## Crystals that contain arsenic compared by Poisson's ratio and band gap

This section collects Poisson's ratio and band gap for 16 crystals that contain arsenic. The values are results of PBEsol calculations carried out with Quantum ESPRESSO. Whether each of these crystals can be made is not answered by calculations of this type, and some exist only on paper.

```json
[
  {"crystal": "B12AsP (R3m)", "Poisson's ratio": 0.15, "band gap (eV)": 2.497},
  {"crystal": "FeAs2 (Pnnm)", "Poisson's ratio": 0.19, "band gap (eV)": 0.261},
  {"crystal": "Li2MgZnAs2 (P-4m2)", "Poisson's ratio": 0.20, "band gap (eV)": 1.008},
  {"crystal": "KZnAs (P6_3/mmc)", "Poisson's ratio": 0.21, "band gap (eV)": 0.405},
  {"crystal": "OsAs2 (Pnnm)", "Poisson's ratio": 0.22, "band gap (eV)": 0.644},
  {"crystal": "Li2ZnCdAs2 (P-4m2)", "Poisson's ratio": 0.23, "band gap (eV)": 0.214},
  {"crystal": "Ga2SbAs (P-4m2)", "Poisson's ratio": 0.26, "band gap (eV)": 0.000},
  {"crystal": "CaCd2As2 (P-3m1)", "Poisson's ratio": 0.26, "band gap (eV)": 0.244},
  {"crystal": "TiNbAsC (P4/mmm)", "Poisson's ratio": 0.26, "band gap (eV)": 0.000},
  {"crystal": "Al3SbAs2 (Imm2)", "Poisson's ratio": 0.27, "band gap (eV)": 0.974},
  {"crystal": "BaAsH (R3m)", "Poisson's ratio": 0.27, "band gap (eV)": 0.466},
  {"crystal": "CdSiAsP (I2_12_12_1)", "Poisson's ratio": 0.29, "band gap (eV)": 1.103},
  {"crystal": "In3SbAsP (Cm)", "Poisson's ratio": 0.29, "band gap (eV)": 0.000},
  {"crystal": "MgSiAs2 (Pna2_1)", "Poisson's ratio": 0.31, "band gap (eV)": 1.341},
  {"crystal": "InAsO3 (R3m)", "Poisson's ratio": 0.37, "band gap (eV)": 2.562},
  {"crystal": "BaPb2As2 (P-3m1)", "Poisson's ratio": 0.40, "band gap (eV)": 0.000}
]
```

Of all entries, B12AsP shows the lowest Poisson's ratio, 0.15, and BaPb2As2 the highest, 0.40. The Poisson's ratio does not follow the band gap in any evident way for this set of crystals.